Calculated lattice parameter a and density for 16 crystals of space group R3c that contain oxygen are tabulated here. Method: PET-OMat-S, program: UPET. The atomic mass column is taken from the formula and was not calculated.

| crystal | a (Å) | mean atomic mass (u) | density (g/cm³) |
|---|---|---|---|
| LaBiO3 | 6.279 | 79.18 | 7.51 |
| SnPbO3 | 5.860 | 74.78 | 8.75 |
| TlNiO3 | 5.429 | 62.21 | 8.98 |
| MnTlO3 | 5.493 | 61.46 | 8.31 |
| MgHfO3 | 5.299 | 50.16 | 7.18 |
| ZnSnO3 | 5.352 | 46.42 | 6.56 |
| TaHO3 | 4.714 | 45.99 | 8.38 |
| CdTiO3 | 5.413 | 41.65 | 5.86 |
| CoRuO3 | 5.140 | 41.60 | 6.55 |
| VRuO3 | 5.032 | 40.00 | 6.34 |
| TiRuO3 | 4.964 | 39.39 | 6.28 |
| GaFeO3 | 5.101 | 34.71 | 5.57 |
| VFeO3 | 5.157 | 30.96 | 4.88 |
| TiNiO3 | 5.074 | 30.91 | 4.94 |
| TiVO3 | 5.169 | 29.36 | 4.46 |
| MgTiO3 | 5.116 | 24.03 | 3.79 |

The mean atomic mass and the lattice parameter a tend to rise together, with some exceptions. Not every pair follows this. For TaHO3 the mean atomic mass is 45.99 u, for TiVO3 it is 29.36 u, yet the lattice parameter a of TaHO3, at 4.714 Å, is smaller than the 5.169 Å of TiVO3. MgTiO3 and TiRuO3 give one more exception. Although the mean atomic mass of TiRuO3 is higher (39.39 u compared with 24.03 u), the lattice parameter a of TiRuO3 is smaller: 4.964 Å compared with 5.116 Å for MgTiO3. LaBiO3 has the largest lattice parameter a (6.279 Å), TaHO3 the smallest (4.714 Å).